**Tabulated electron affinity, ionisation energy and minimum direct gap for films with (110) faces that contain tellurium**

The electron affinity, ionisation energy and minimum direct gap of 14 films with (110) faces that contain tellurium were calculated with HSE06@PBE by means of GPAW 26.7.0. The values are reported in the table below. The crystal structures had been relaxed beforehand with PBE.

```
crystal         crystal structure                     film  electron affinity (eV)  ionisation energy (eV)  minimum direct gap (eV)
MgTe(110)             zinc blende                    4.6 Å                     2.8                     6.5                      3.6
LiInTe2(110)                I-42d                   13.8 Å                     3.8                     6.1                      2.3
Zn2TeSe(110)                    –   9 Å, Se at the surface                     3.9                     5.9                      2.1
Cd5Te3Se2(110)                  –  12 Å, Se at the surface                     4.3                     5.8                      1.6
Cd3TeSe2(110)                   –  13 Å, Te at the surface                     4.2                     5.7                      1.5
AgInTe2(110)                I-42d                    7.0 Å                     4.0                     5.7                      1.9
Cd2TeSe(110)                    –   9 Å, Te at the surface                     3.9                     5.7                      1.9
CdTe(110)             zinc blende                   14.0 Å                     3.9                     5.7                      1.8
ZnTe(110)             zinc blende                   17.5 Å                     3.5                     5.7                      2.2
Li2Te(110)           antifluorite                   11.5 Å                     2.2                     5.6                      3.4
Na2Li4Te3(110)                  –   8 Å, Li at the surface                     2.7                     5.5                      3.0
Na2Te(110)           antifluorite                   12.9 Å                     2.5                     5.2                      2.8
PbTe(110)               rock salt                   13.9 Å                     3.8                     5.1                      1.3
CsKTe3(110)                Cmc2_1                    6.9 Å                     2.9                     4.8                      1.8
```

- The electron affinity and the minimum direct gap are broadly related in the opposite sense, a larger electron affinity usually going with a smaller minimum direct gap.
- The tendency does not hold for AgInTe2(110) and PbTe(110). Here AgInTe2(110) has the larger electron affinity (4.0 eV, against 3.8 eV for PbTe(110)), but its minimum direct gap, 1.9 eV, is larger than the 1.3 eV found for PbTe(110).
- A similar exception is presented by Zn2TeSe(110) relative to CsKTe3(110). The electron affinity of Zn2TeSe(110) is larger (3.9 eV against 2.9 eV), while its minimum direct gap is larger, with 2.1 eV compared with 1.8 eV.
- The minimum direct gap ranges from 1.3 eV for PbTe(110) to 3.6 eV for MgTe(110).
- A mean minimum direct gap of 2.9 eV is obtained for the 3 crystals that contain lithium, as compared with 2.0 eV for the others.